## Calculated minimum direct gaps of crystals with the Heusler structure

The minimum direct gaps below were calculated for 6 crystals with the Heusler structure with WC, using FLEUR MaX-R8.1. All crystal structures had first been relaxed with r2SCAN. Unlike the other columns, mean atomic mass is taken from the formula rather than calculated.

| crystal | minimum direct gap (eV) | mean atomic mass (u) |
|---|---|---|
| Ba2AuSb | 0.89 | 148.35 |
| Sr2AuP | 0.88 | 100.80 |
| Ba2AuP | 0.80 | 125.65 |
| Sr2AuSb | 0.63 | 123.49 |
| Ca2AuP | 0.37 | 77.03 |
| Ca2AuSb | 0.17 | 99.72 |

Minimum direct gap ranges from 0.17 eV for Ca2AuSb to 0.89 eV for Ba2AuSb. As mean atomic mass rises, minimum direct gap mostly rises too. Compare Ba2AuP with Sr2AuP. With 125.65 u, Ba2AuP has the higher mean atomic mass (against 100.80 u), yet its minimum direct gap of 0.80 eV is smaller than the 0.88 eV of Sr2AuP. Sr2AuP and Ca2AuSb have nearly the same mean atomic mass (100.80 u and 99.72 u) but clearly different minimum direct gaps (0.88 eV and 0.17 eV).